**A comparison of crystals of space group Imm2 by density, formation energy and mean nearest-neighbour distance**

For this report I calculated the density, formation energy and mean nearest-neighbour distance of 8 crystals of space group Imm2 with HSE06, using the unnamed code, and the results are collected in the table. The mean atomic mass follows from the formula of each crystal and was not obtained from the calculations.

| crystal | density (g/cm³) | formation energy (eV/atom) | mean atomic mass (u) | mean nearest-neighbour distance (Å) |
|---|---|---|---|---|
| HfAu7Pt | 18.37 | -0.21 | 194.71 | 2.781 |
| Ag2Au6Sn | 15.44 | -0.04 | 168.47 | 2.916 |
| Ag7AuSn | 10.82 | -0.03 | 118.97 | 2.916 |
| BaHf2PbO6 | 9.15 | -3.01 | 79.75 | 2.161 |
| ZrTiNbN3 | 7.15 | -1.55 | 45.67 | 2.158 |
| ScGa2InO6 | 5.83 | -2.31 | 39.52 | 1.976 |
| ScGa2InSe6 | 5.09 | -0.83 | 77.30 | 2.535 |
| ScGa2InS6 | 3.79 | -0.97 | 49.16 | 2.400 |

For ScGa2InO6 1.976 Å, ScGa2InS6 2.400 Å, ScGa2InSe6 2.535 Å, where only one element changes down a group, I found that the mean nearest-neighbour distance goes up with each step. When I compared the formation energy with the mean nearest-neighbour distance, a higher formation energy was most of the time linked to a larger mean nearest-neighbour distance. For ZrTiNbN3 and BaHf2PbO6, the relation is reversed. The formation energy of ZrTiNbN3 is higher (-1.55 eV/atom against -3.01 eV/atom), but its mean nearest-neighbour distance is smaller (2.158 Å against 2.161 Å).